Crystals of space group Cmcm: minimum direct gaps

Calculations with HSE06@PBE in GPAW 26.7.0 supplied the minimum direct gaps for the 7 crystals of space group Cmcm listed here. The crystal structures used here had previously been relaxed with r2SCAN. Mean atomic masses follow from the chemical formulas and are therefore not computed quantities.

| crystal | mean atomic mass (u) | minimum direct gap (eV) |
|---|---|---|
| NaBF4 | 18.3 | 10.85 |
| NaBCl4 | 29.3 | 7.28 |
| Al2O3 | 20.4 | 6.56 |
| NaBBr4 | 58.9 | 5.76 |
| BiPO4 | 50.7 | 5.45 |
| BaZnSO | 62.7 | 3.66 |
| BaCdSO | 74.4 | 2.74 |

A higher mean atomic mass usually goes along with a smaller minimum direct gap, although the pattern is not strict. One departure from the rule concerns NaBCl4 and Al2O3. Although NaBCl4 has the higher mean atomic mass (29.3 u, compared with 20.4 u), its minimum direct gap of 7.28 eV is larger than the 6.56 eV of Al2O3.